For 13 point defects in crystals that contain hafnium, maximum gap near the Fermi level and maximum atomic spin moment were calculated with PBEsol in CP2K. The table sums up what came out. All structures used here come from an earlier relaxation with r2SCAN.

| crystal | crystal structure | defect | max. gap near the Fermi level (eV) | max. spin moment of an atom (μB) |
|---|---|---|---|---|
| HfSiO4 | I4_1/amd | Zn-doped, cell of 48 atoms | 5.00 | 0.356 |
| HfW2O8 | P-3m1 | Ta-doped, cell of 33 atoms | 3.62 | 0.631 |
| Mg4HfTiO8 | P222_1 | Mg vacancy (site 2 of 3), cell of 27 atoms | 2.81 | 0.575 |
| HfTiO4 | I-4m2 | Hf vacancy, cell of 29 atoms | 2.15 | 1.314 |
| ZrHfGe2O8 | P422 | Y-doped, cell of 48 atoms | 3.60 | 0.044 |
| Hf3N4 | I-43d | Cr-doped, cell of 28 atoms | 0.29 | 2.231 |
| ZrHfO4 | Pc | 12.5% N | 2.66 | 0.760 |
| HfTi3O8 | Cm | Ti vacancy (site 1 of 3), cell of 35 atoms | 1.47 | 0.823 |
| HfSi2Ge2SnN8 | P1 | Ge vacancy (site 1 of 2), cell of 27 atoms | 0.94 | 0.644 |
| Zr2HfTiO8 | I-4 | Sb-doped, cell of 48 atoms | 2.23 | 0.482 |
| HfGeO4 | I4_1/a | N-doped, cell of 24 atoms | 2.66 | 0.851 |
| HfTiAl4O10 | Amm2 | 10% N | 2.13 | 0.726 |
| HfO2 | P2_1/c | 25% Cd | 3.50 | 0.533 |

In most cases a larger maximum atomic spin moment goes along with a smaller maximum gap near the Fermi level. Compare N-doped HfGeO4 with the Ge vacancy in HfSi2Ge2SnN8: N-doped HfGeO4 has the larger maximum atomic spin moment, 0.851 μB against 0.644 μB, and still its maximum gap near the Fermi level is larger, 2.66 eV against 0.94 eV. Zn-doped HfSiO4 comes out on top for maximum gap near the Fermi level with 5.00 eV, while Cr-doped Hf3N4 sits at the bottom with 0.29 eV.